In this exercise we work with 13 point defects in crystals that contain fluorine, whose maximum gap near the Fermi level and change in volume per atom were computed at the PBEsol level in the unnamed plane-wave code.

```
crystal,crystal structure,defect,max. gap near the Fermi level (eV),change in volume (%)
MnF2,P4_2/mnm,"Ga-doped, cell of 24 atoms",0.888,0.82
NiSnF6,R-3,"Pt-doped, cell of 32 atoms",0.992,-2.55
KSrCO3F,P-6m2,"P-doped, cell of 42 atoms",2.343,4.25
CsBe2BO3F2,R32,"P-doped, cell of 36 atoms",2.731,4.18
CsAs4F13,I-4,"S-doped, cell of 36 atoms",2.990,7.52
CsHClF,Ima2,"S-doped, cell of 32 atoms",3.145,-1.18
PH4F,P6_3mc,"O-doped, cell of 36 atoms",3.437,0.86
Cs3RbF4,Pm-3m,"Ag-doped, cell of 32 atoms",3.635,-0.27
RbKAl2F8,Cmmm,"Ge-doped, cell of 24 atoms",3.678,4.71
HfNF,half-Heusler,"Zr-doped, cell of 48 atoms",3.713,0.09
ZnSnF6,R-3,"In-doped, cell of 32 atoms",3.736,0.19
CaF2,fluorite,7.69% Nb,6.222,-0.92
RbMgF3,cubic perovskite,12.5% Sr,6.809,1.77
```

If the crystals are sorted by maximum gap near the Fermi level, the change in volume per atom column does not follow in any clear way. For Ag-doped Cs3RbF4 the maximum gap near the Fermi level is 3.635 eV, for Ge-doped RbKAl2F8 it is 3.678 eV, nearly equal. Their change in volume per atom, however, is −0.27 % and 4.71 % respectively. At the top of the range stands RbMgF3 with 12.5% Sr, with a maximum gap near the Fermi level of 6.809 eV. At the bottom stands Ga-doped MnF2, with 0.888 eV. The 3 crystals that contain rubidium have a mean maximum gap near the Fermi level of 4.707 eV. The others average 3.020 eV.